Calculated mean nearest-neighbour distance and band gap of films that contain gallium

The table collects the calculated mean nearest-neighbour distance and band gap of 13 films that contain gallium, obtained with LDA as implemented in VASP.

```
crystal	crystal structure	film	mean nearest-neighbour distance (Å)	band gap (eV)
AlGaO3(001)	C2/m	11.0 Å	1.8323	1.61
GaInO3(0001)	R-3	4.7 Å	1.9747	1.34
Ga3B2N5(110)	–	8 Å, B at the surface	1.6993	1.30
ScAl2GaN4(110)	–	8 Å, Ga at the surface	2.0358	1.19
Sc3Ga2N5(100)	C2/m	7.0 Å	2.0162	0.98
Ga3SbAsP(100)	Imm2	8.1 Å	2.4065	0.51
GaInSb2(100)	Pmn2_1	6.6 Å	2.6622	0.47
GaSb(110)	–	9 Å, Sb at the surface	2.6128	0.44
ZnGaNiBi(11-20)	P3m1	8.1 Å	2.4222	0.00
GaInTe2(11-20)	R-3m	8.3 Å	2.7749	0.00
SmGa2Pd2(100)	I4/mmm	4.1 Å	2.5552	0.00
Zn3Al8Ga4Pt3(100)	–	9 Å, Ga at the surface	2.5072	0.00
Nb2GaN3(11-20)	–	9 Å, Ga at the surface	2.0911	0.00
```

An inverse relation between band gap and mean nearest-neighbour distance is seen: the crystals with a larger band gap mostly show a smaller mean nearest-neighbour distance. An exception to this tendency is provided by GaInSb2(100) and ZnGaNiBi(11-20): GaInSb2(100) has the larger band gap of the two (0.47 eV against 0.00 eV), yet its mean nearest-neighbour distance (2.6622 Å) is larger than that of ZnGaNiBi(11-20) (2.4222 Å).